## Minimum direct gap and surface energy across films that contain gallium, computed values

This report covers 12 films that contain gallium. Their minimum direct gap and surface energy were obtained from PBEsol calculations carried out with GPAW.

```
crystal	crystal structure	film	minimum direct gap (eV)	surface energy (J/m²)
Ga2S3(010)	Cc	12.8 Å	1.68	0.5
Sc2GaN3(10-10)	P-3m1	10.8 Å	1.29	3.3
LiGaS2(100)	Pna2_1	16.4 Å	2.45	0.6
Al3GaS6(010)	Cm	7.2 Å	1.46	0.6
AlGaSbAs(11-20)	R3m	10.5 Å	0.60	0.6
Ga3Sb2As(100)	Imm2	4.2 Å	1.36	0.5
ZnGa2S4(101)	I-42m	13.9 Å	1.96	0.6
Sc2GaInO6(10-10)	P-3m1	11.7 Å	2.11	1.0
GaIn2As3(100)	Imm2	4.2 Å	1.61	0.5
Ga3SbAs2(100)	Imm2	4.1 Å	1.50	0.5
Al2Ga4Sb3As3(010)	Cm	18.8 Å	0.27	0.6
Ga2GeS(110)	I-42d	11.9 Å	0.87	0.6
```

In the minimum direct gap column the two ends are LiGaS2(100) and Al2Ga4Sb3As3(010): LiGaS2(100) has the largest minimum direct gap with 2.45 eV, and Al2Ga4Sb3As3(010) the smallest minimum direct gap with 0.27 eV. For this set of crystals there is no obvious connection between the minimum direct gap and the surface energy. For the 3 crystals that contain aluminium, the minimum direct gap averages 0.78 eV, compared with 1.65 eV for all the others.